**Calculated mean nearest-neighbour distance and density of states near the Fermi level of sheets that contain bromine**

Below are the mean nearest-neighbour distance and density of states near the Fermi level of 7 sheets that contain bromine, obtained from rVV10 calculations in the unnamed plane-wave code.

| crystal | form | mean nearest-neighbour distance (Å) | DOS within 0.2 eV of the Fermi level (states/eV per atom) |
|---|---|---|---|
| MnFePBr | 4 layers | 2.3427 | 0.7 |
| YBr | 3 layers | 2.9381 | 1.4 |
| CoSBr | single layer | 2.3179 | 0.3 |
| CdFeBr4 | 2 layers | 2.6915 | 0.6 |
| CrCuBr4 | single layer | 2.5637 | 0.6 |
| GaNiS2Br2 | 2 layers | 2.4022 | 0.4 |
| FeBr2 | 2 layers | 2.6391 | 1.0 |

YBr has the highest density of states near the Fermi level in the table, at 1.4 states/eV per atom, and CoSBr the lowest, at 0.3 states/eV per atom. Crystals with a higher density of states near the Fermi level tend to have a larger mean nearest-neighbour distance as well. One departure from this trend concerns MnFePBr and CdFeBr4. Although the density of states near the Fermi level of MnFePBr is higher (0.7 states/eV per atom versus 0.6 states/eV per atom), its mean nearest-neighbour distance is smaller (2.3427 Å versus 2.6915 Å).